**Crystals of space group P-42_1m that contain oxygen: band gaps**

Listed below are 8 crystals of space group P-42_1m that contain oxygen with their band gaps. These are calculated values, obtained with PBE0@PBE in GPAW. Before these calculations, the structures were relaxed with PBEsol. I should add that the mean atomic mass comes from the formula, not from the calculations.

```
crystal	mean atomic mass (u)	band gap (eV)
SiGeO4	27.45	5.723
ZrSiO4	30.55	5.534
HfGeO4	52.52	5.109
MgTaNbO6	43.79	5.070
Y2Si3N4O3	30.51	4.920
SnSiO4	35.13	4.654
GeSnO4	42.56	3.537
MgAs2O6	30.02	2.492
```

In the table, SiGeO4 has the largest band gap and MgAs2O6 the smallest band gap, with values of 5.723 eV and 2.492 eV respectively. I see no clear relation between the mean atomic mass and the band gap in this table. For ZrSiO4 and MgAs2O6, the mean atomic mass hardly differs (30.55 u against 30.02 u), while the band gap differs clearly (5.534 eV against 2.492 eV).